# Elastic constant C13, elastic constant C33 and mean nearest-neighbour distance in a set of crystals that contain bismuth

Below you'll find elastic constant C13, elastic constant C33 and mean nearest-neighbour distance of 6 crystals that contain bismuth, as calculated with r2SCAN in the unnamed plane-wave code.

```
crystal     structure  C13 (GPa)  C33 (GPa)  mean nearest-neighbour distance (Å)
LaScFeBiO6         R3         70        146                                 2.08
BaSrBiCl       P4/mmm          6         82                                 3.36
Li2MgBi        P4/mmm          9         62                                 3.07
In2CuBiSe2      I-4m2         41         60                                 2.60
Na3BiO4         I-42m         42         54                                 2.12
NaBiSe2          R-3m         23         53                                 2.98
```

Ordering by elastic constant C13 gives exactly the reverse of the order by mean nearest-neighbour distance.